## Table of ionisation energy, electron affinity and band gap for films with (11-20) faces

Below are revPBE+D3(BJ) values of ionisation energy, electron affinity and band gap for 6 films with (11-20) faces, all calculated with Quantum ESPRESSO. The geometries come from a prior relaxation with PBE.

```
crystal             crystal structure                    film  ionisation energy (eV)  electron affinity (eV)  band gap (eV)
MgSnTeC(11-20)                      –  8 Å, Te at the surface                   4.452                    4.23            0.2
In2SbP(11-20)                     R3m                   8.9 Å                   4.772                    3.87            0.9
Zn2SeS(11-20)                    P3m1                   9.9 Å                   5.815                    3.58            2.2
MgZnO2(11-20)                   P-6m2                   8.8 Å                   4.817                    3.32            1.5
ZnSe(11-20)                  wurtzite                  10.1 Å                   5.714                    3.70            2.0
Mg2Zn2HgTe5(11-20)                R3m                   9.0 Å                   5.327                    3.72            1.6
```

Sorting the table by band gap or by ionisation energy gives the same order of crystals. Values of band gap range from 0.2 eV for MgSnTeC(11-20) to 2.2 eV for Zn2SeS(11-20).